### Computed volume per atom, density, Fermi velocity and density of states near the Fermi level for a set of crystals of two elements

For each of 15 crystals of two elements, the table gives the volume per atom, density, Fermi velocity and density of states near the Fermi level as calculated with PBEsol in VASP.

```
crystal,volume per atom (Å³),density (g/cm³),mean Fermi velocity (×10⁵ m/s),DOS within 0.2 eV of the Fermi level (states/eV per atom)
Cd2Au (antifluorite),22.3,10.45,11.29,0.392
BiTe (R-3m),32.0,8.74,11.28,0.641
InAu2 (I4/mmm),18.7,15.05,11.05,0.325
Cu3Pt (R-3m),12.5,12.76,8.57,0.337
AgAs (NiAs type),19.4,7.83,7.25,0.430
SnSe (NiAs type),26.7,6.16,6.43,0.213
PtIr (Cmmm),14.8,21.68,5.48,1.198
TiMo3 (P2/m),15.3,9.13,4.68,0.794
VIr (P4/mmm),13.5,14.99,4.49,1.069
AlCo (WC type),11.9,6.00,4.41,0.666
MgZr (R-3m),21.7,4.42,4.31,0.572
Ru2Mo (CdI2 type),14.3,11.56,3.90,0.980
FePd3 (R-3m),13.9,11.18,3.69,0.971
MnFe (Cmme),10.7,8.61,2.42,1.418
Ni3Au (Imm2),12.2,12.71,1.79,1.646
```

The table shows a broad positive relation between Fermi velocity and volume per atom: a higher Fermi velocity usually accompanies a larger volume per atom. Counter to this, Cu3Pt combines a higher Fermi velocity than MgZr (8.57 ×10⁵ m/s against 4.31 ×10⁵ m/s) with a smaller volume per atom (12.5 Å³ against 21.7 Å³). Similar Fermi velocity does not imply similar volume per atom: Cd2Au and BiTe have values of Fermi velocity of 11.29 ×10⁵ m/s and 11.28 ×10⁵ m/s, yet values of volume per atom of 22.3 Å³ and 32.0 Å³.